The Debye temperature, longitudinal speed of sound, formation energy and bulk modulus of 12 crystals that contain nitrogen were calculated with PET-MAD-S 1.6, using UPET 0.3.1, and are collected in the table.

```
crystal    structure  elastic Debye temperature (K)  longitudinal speed of sound (km/s)  formation energy (eV/atom)  bulk modulus (GPa)
NaCuSnN2       P-4m2                          297.7                                 4.5                      0.3140                  70
AlGaPN            Pm                          546.6                                 7.2                     -0.5622                 115
Al2InSbN4         Pm                          365.4                                 5.9                     -0.5601                 138
GaIn3N4           Pm                          421.8                                 5.9                     -0.2276                 149
Al2B4P5N          Cm                          882.7                                10.3                     -0.4530                 154
Sc2InN3        P-3m1                          683.1                                 7.9                     -1.4581                 194
YAl2InN4        P2/m                          689.8                                 7.9                     -1.0594                 207
Sc3AlN4         R-3m                          923.2                                10.0                     -1.9981                 212
Sc3AlN4        Pm-3m                          951.4                                10.2                     -1.9260                 214
Ga2InN3         Immm                          587.8                                 7.0                     -0.0522                 224
HfNbN2         P-6m2                          592.0                                 6.5                     -1.6491                 238
Hf2TaNbN4       P3m1                          553.4                                 6.1                     -1.6099                 245
```

At 0.3140 eV/atom, the formation energy of NaCuSnN2 is the highest in the table. That of Sc3AlN4 (R-3m), -1.9981 eV/atom, is the lowest. The Debye temperature tends to fall as the formation energy rises. Compare Al2B4P5N with Hf2TaNbN4: the formation energy is -0.4530 eV/atom and -1.6099 eV/atom respectively, so Al2B4P5N has the higher formation energy, yet its Debye temperature is higher (882.7 K against 553.4 K).